The table lists outward shift of the neighbours and maximum shift of a host atom for 12 nickel vacancies. We compute every value with MACE-MPA-0, running MACE 0.3.16.

```
crystal     crystal structure                                                               defect  mean outward shift of neighbours (Å)  max. shift of a host atom (Å)
MgNiO3                    R-3                                         Ni vacancy, cell of 39 atoms                                 0.182                          0.215
NiO                 rock salt                                         Ni vacancy, cell of 31 atoms                                 0.158                          0.158
NiS2                     Pa-3                                         Ni vacancy, cell of 23 atoms                                 0.070                          0.082
MgNiH2                 P4/mmm  Ni vacancy, +1% biaxial strain in the (001) plane, cell of 31 atoms                                 0.060                          0.137
NiAu                     R-3m                                         Ni vacancy, cell of 31 atoms                                 0.036                          0.166
Ni2Pd               CdI2 type                                         Ni vacancy, cell of 26 atoms                                -0.004                          0.039
InNi3              Cu3Au type                                         Ni vacancy, cell of 31 atoms                                -0.006                          0.132
NiCu2                    Immm                                         Ni vacancy, cell of 26 atoms                                -0.012                          0.032
CoNiB2                   Amm2                                         Ni vacancy, cell of 23 atoms                                -0.019                          0.093
Zr3Ni3Sb4               I-43d                                         Ni vacancy, cell of 39 atoms                                -0.059                          0.080
CoNi2RuSi8             P4/mmm                                         Ni vacancy, cell of 23 atoms                                -0.071                          0.148
CoNi3Si8                 Cmmm                           Ni vacancy (site 2 of 2), cell of 23 atoms                                -0.087                          0.217
```

Sorting by maximum shift of a host atom doesn't sort the crystals by outward shift of the neighbours in any clear way. If we scan the outward shift of the neighbours column, the Ni vacancy in MgNiO3 comes out on top and the Ni vacancy in CoNi3Si8 ends up at the bottom.